Results for crystals that contain indium: effective electron mass and band gap

For 6 crystals that contain indium, the effective electron mass and band gap were calculated with RPBE using SIESTA. The results are given in the table below. Structural relaxation had been carried out beforehand with LDA, and those structures were used without change. The mean atomic mass was not calculated but followed directly from the formula of each crystal.

```
crystal             mean atomic mass (u)  electron mass (mₑ)  band gap (eV)
Al2Ga2InAs5 (Imm2)                  68.3               0.083            1.2
AlIn3O6 (R3)                        46.7               0.224            2.1
Sc3AlInN5 (I4mm)                    34.7               0.249            0.3
ScGaIn2O6 (R3)                      44.0               0.303            2.8
ScAlGaInO6 (R3)                     35.2               0.355            3.6
ScInO3 (R-3)                        41.6               0.475            3.6
```

- The effective electron mass ranged from 0.083 mₑ for Al2Ga2InAs5 to 0.475 mₑ for ScInO3.
- Crystals with a larger band gap generally had a larger effective electron mass, although the trend was not strict.
- Compared with Sc3AlInN5, Al2Ga2InAs5 had a larger band gap (1.2 eV against 0.3 eV) but a smaller effective electron mass (0.083 mₑ against 0.249 mₑ), contrary to the trend.

The band gaps from RPBE are typically lower than those found by measurement.